**Maximum shift of a host atom, defect formation energy and gap between filled and empty levels of point defects in crystals that contain caesium**

All values in the following table come from r2SCAN calculations in the unnamed code and give the maximum shift of a host atom, defect formation energy and gap between filled and empty levels of 11 point defects in crystals that contain caesium.

```
crystal,crystal structure,defect,max. shift of a host atom (Å),defect formation energy (eV),gap between filled and empty levels (eV)
Cs4TlCl5,I4,"Tl interstitial, cell of 41 atoms",1.54,1.493,1.02
CsIO3,R3m,"O interstitial, cell of 36 atoms",0.44,1.679,2.57
Cs3AlF6,Fm-3m,"Al vacancy, cell of 39 atoms",0.40,17.898,0.61
CsHgF3,P4/mmm,"H interstitial, +2% biaxial strain in the (001) plane, cell of 31 atoms",0.34,2.526,1.08
CsKTl2O2,P-1,"K vacancy, cell of 35 atoms",0.29,2.550,0.00
CsFeS2,Immm,"O interstitial, cell of 33 atoms",0.28,-0.617,1.11
Cs3NbO8,I-42m,"Cs vacancy (12-fold site), cell of 47 atoms",0.22,4.310,0.00
Cs2InAgBr3Cl3,Fmm2,"Cl vacancy (4-fold site), cell of 29 atoms",0.19,2.668,0.00
Cs2SiF6,Fm-3m,"Cs vacancy, cell of 35 atoms",0.09,7.851,0.00
Cs3RbF4,Pm-3m,"F vacancy (next to 6 Cs), cell of 31 atoms",0.08,6.357,0.40
CsCaH3,R-3m,"H vacancy, −1% biaxial strain in the (111) plane, cell of 44 atoms",0.04,1.372,0.81
```

A similar defect formation energy does not guarantee a similar gap between filled and empty levels, as the H interstitial in CsHgF3 and the K vacancy in CsKTl2O2 show. Their defect formation energy values are 2.526 eV and 2.550 eV, but their gap between filled and empty levels values are 1.08 eV and 0.00 eV. As a rule of thumb for this table, a higher defect formation energy goes along with a smaller gap between filled and empty levels, though not in every case.

One exception to this is the Al vacancy in Cs3AlF6, which has a higher defect formation energy than the K vacancy in CsKTl2O2 (17.898 eV against 2.550 eV), yet its gap between filled and empty levels of 0.61 eV is larger than the 0.00 eV of the K vacancy in CsKTl2O2. The same happens with the O interstitial in CsIO3 and the H vacancy in CsCaH3: although the defect formation energy of the O interstitial in CsIO3 is higher (1.679 eV compared with 1.372 eV), the gap between filled and empty levels of the O interstitial in CsIO3 is larger, at 2.57 eV against 0.81 eV for the H vacancy in CsCaH3.

Each defect is neutral, and its energy is computed for atoms exchanged with the pure elements.